**Shear modulus, elastic constant C13 and Poisson's ratio in crystals that contain arsenic, calculated values**

Listed below are 8 crystals that contain arsenic with their shear modulus, elastic constant C13 and Poisson's ratio, all calculated in SevenNet with SevenNet-l3i5.

```
crystal             shear modulus (GPa)  C13 (GPa)  Poisson's ratio
Tl3As5O9 (P31m)                       3        3.1             0.24
Sr2AsF (P4/mmm)                      21       16.8             0.28
Au3AsSe3 (R3c)                       10       21.1             0.34
MgBePb2As4 (I-4)                     12       45.3             0.39
Al2GaSbAs2 (I-4m2)                   27       46.2             0.30
AlB2As3 (P3m1)                       39       47.5             0.26
MgBeGe2As4 (I-4)                     20       47.6             0.35
Al6AsN5 (P31m)                       79       93.1             0.29
```

The highest shear modulus is found for Al6AsN5 and the lowest for Tl3As5O9, with 79 GPa and 3 GPa. A higher elastic constant C13 mostly goes with a higher shear modulus.

Compared with Sr2AsF, MgBePb2As4 has the higher elastic constant C13 (45.3 GPa against 16.8 GPa) and still the lower shear modulus (12 GPa against 21 GPa). Likewise, MgBeGe2As4 does not follow the tendency relative to Al2GaSbAs2. Its elastic constant C13 is higher (47.6 GPa against 46.2 GPa), and its shear modulus is nevertheless lower (20 GPa against 27 GPa). A mean shear modulus of 48 GPa holds for the 3 crystals that contain aluminium, and one of 13 GPa for the others.

These calculations say nothing about whether every crystal listed can be made, and some are known only on paper.